This page collects 11 crystals of space group I4/mmm together with their elastic constant C11, elastic constant C13 and density, which we calculated with MACE-MPA-0 using MACE 0.3.16.

| crystal | C11 (GPa) | C13 (GPa) | density (g/cm³) |
|---|---|---|---|
| ZrNb2CN2 | 445.3 | 159 | 7.5 |
| Hf2Ti2VN5 | 434.6 | 144 | 9.1 |
| Zr2MoN3 | 422.8 | 165 | 7.6 |
| TaMn4Al8 | 255.5 | 52 | 5.6 |
| YGaIn2N4 | 226.3 | 126 | 7.2 |
| Al2CoNi2 | 218.3 | 136 | 6.6 |
| Sr3Ga2O6 | 160.2 | 57 | 5.3 |
| AsP4 | 141.8 | 55 | 3.7 |
| ZrCo2Sn2 | 115.4 | 111 | 8.1 |
| CaS2 | 97.7 | -3 | 2.3 |
| Sr5Se4O | 82.1 | 20 | 4.4 |

As a rule of thumb for this table, a higher elastic constant C11 goes along with a higher elastic constant C13, though not in every case. TaMn4Al8 and ZrCo2Sn2 break the pattern: TaMn4Al8 has the higher elastic constant C11 of the two (255.5 GPa versus 115.4 GPa), and still its elastic constant C13 (52 GPa) is lower than that of ZrCo2Sn2 (111 GPa). Averaged over the 4 crystals that contain nitrogen, the elastic constant C11 is 382.2 GPa, compared with 153.0 GPa for the rest.